## Exercise: comparing degrees of spin polarisation near the Fermi level across crystals that contain bromine

Here we look at 15 crystals that contain bromine. Their degrees of spin polarisation near the Fermi level were calculated with PBEsol, using Quantum ESPRESSO, and are collected in the table. Keep in mind that the mean atomic mass needs no calculation of this kind, since the formula alone fixes it.

```
crystal      structure  degree of spin polarisation (%)  mean atomic mass (u)
NaTiBrN            R3m                             27.6                 41.19
KTiPBr             R3m                             90.2                 49.46
Mn2PBr            R-3m                             23.0                 55.19
FeNiPBr           P3m1                             43.6                 56.35
VCuBr2F           P2/m                             99.8                 58.66
Mg2FeBr6         Fm-3m                             78.8                 64.88
Fe2AsBr            R3m                             58.6                 66.63
Fe2AsBr          P-6m2                             38.0                 66.63
FeNiAsBr          P3m1                             31.2                 67.34
CrCoBr4           Cmmm                            100.0                 71.76
FeCuBr4           Cmmm                             18.3                 73.17
Cu2Br3            R-3c                             12.1                 73.36
CoBr3        ReO3 type                             74.5                 74.66
FeNiSbBr          P3m1                             62.0                 79.05
Tl2OsBr3Cl3       Fmm2                             95.7                105.01
```

In this set, no crystal has a degree of spin polarisation near the Fermi level above that of CrCoBr4 (100.0 %), and none has one below that of Cu2Br3 (12.1 %). Comparing the mean atomic mass and the degree of spin polarisation near the Fermi level column, we find no clear trend between them. The mean atomic mass is 73.36 u for Cu2Br3 and 74.66 u for CoBr3, nearly the same. The degree of spin polarisation near the Fermi level, however, is 12.1 % for the first and 74.5 % for the second. Going down the group, the degree of spin polarisation near the Fermi level does not change in one direction only: FeNiPBr 43.6 %, FeNiAsBr 31.2 %, FeNiSbBr 62.0 %.